Table of crystals of two elements with their mean nearest-neighbour distance and density

The table lists the mean nearest-neighbour distance and density of 20 crystals of two elements, calculated with PET-OMat-S+D3(BJ) in UPET 0.3.1. We take the mean atomic mass from the chemical formula. No calculation is needed for it.

```
crystal,mean nearest-neighbour distance (Å),mean atomic mass (u),density (g/cm³)
Zr3N4 (Fd-3m),2.125,47,5.812
MgS (zinc blende),2.436,28,2.103
Al2S3 (Cc),2.223,30,2.382
MgF2 (fluorite),2.148,21,3.392
GaN (zinc blende),1.956,42,6.038
CdP2 (Pna2_1),2.288,58,4.202
Se2S (C2),2.260,63,4.307
SbSe2 (C2/m),2.563,93,5.930
SbO2 (C2/c),2.016,51,6.616
HfO2 (P2_1/c),2.073,70,10.147
SnO (Pmn2_1),2.148,67,6.188
V2O5 (C2/c),1.740,26,4.158
TiO2 (C2/m),1.859,27,3.674
HfO2 (fluorite),2.185,70,10.879
SnO2 (Fd-3m),1.924,50,2.851
SiSn (P-6m2),2.480,73,4.512
SiS2 (Pa-3),2.321,31,3.346
Tl2O (R-3m),2.552,142,10.239
HfS3 (P2_1/m),2.327,69,5.761
GeS2 (P4_2/nmc),2.248,46,3.511
```

The density ranges from 2.103 g/cm³ for MgS to 10.879 g/cm³ for HfO2 (fluorite). The mean atomic mass and the density tend to rise together: a higher mean atomic mass usually comes with a higher density. SiSn runs against this tendency: its mean atomic mass is higher than that of SbO2 (73 u against 51 u), yet its density is lower (4.512 g/cm³ against 6.616 g/cm³). More room per atom explains the lower density of SiSn: each atom occupies 27.01 Å³, against 12.86 Å³ in SbO2. This difference exceeds the effect of its heavier atoms. Although the mean atomic mass of HfO2 (P2_1/c) (70 u) almost equals that of HfS3 (69 u), their densities differ clearly: 10.147 g/cm³ against 5.761 g/cm³.